# The minimum optical phonon frequency and formation energy of crystals that contain zinc

Calculations with MACE-MPA-0 in MACE give the minimum optical phonon frequency and formation energy of the 11 crystals that contain zinc listed in the table below. Unlike the other columns, the mean atomic mass is not calculated but follows from the formula alone.

| crystal | structure | min. optical phonon at Γ (cm⁻¹) | formation energy (eV/atom) | mean atomic mass (u) |
|---|---|---|---|---|
| Zn6TeSe5 | R32 | -26.8 | -0.37 | 76.2 |
| CaTi2ZnO6 | P4/mmm | -158.9 | -2.63 | 29.7 |
| Zn3Cd3Te5S | Pmmm | -137.5 | -0.26 | 100.3 |
| Mg2ZnGeO4 | P4mm | -220.3 | -1.95 | 31.3 |
| MgZnO2 | P4/mmm | 166.9 | -2.14 | 30.4 |
| Zn2InPO2 | I4/mmm | -47.7 | -0.79 | 51.4 |
| Na2ZnO2 | Ibam | -65.2 | -1.47 | 28.7 |
| ZnGeSe3 | R-3 | 48.9 | -0.26 | 75.0 |
| ZnInAuO4 | R3m | -122.7 | -0.96 | 63.0 |
| Zn4SiGeO8 | I-4 | 92.8 | -1.94 | 35.0 |
| TiZn2 | cubic Laves | 88.5 | -0.19 | 59.5 |

Of all the crystals in the table, MgZnO2 has the highest minimum optical phonon frequency, 166.9 cm⁻¹, and Mg2ZnGeO4 the lowest, -220.3 cm⁻¹. For the crystals at hand, the formation energy does not follow the minimum optical phonon frequency in any recognisable way.

The reader should read any negative entry in the table as an imaginary frequency, and an imaginary frequency means that the structure, as given, is not stable.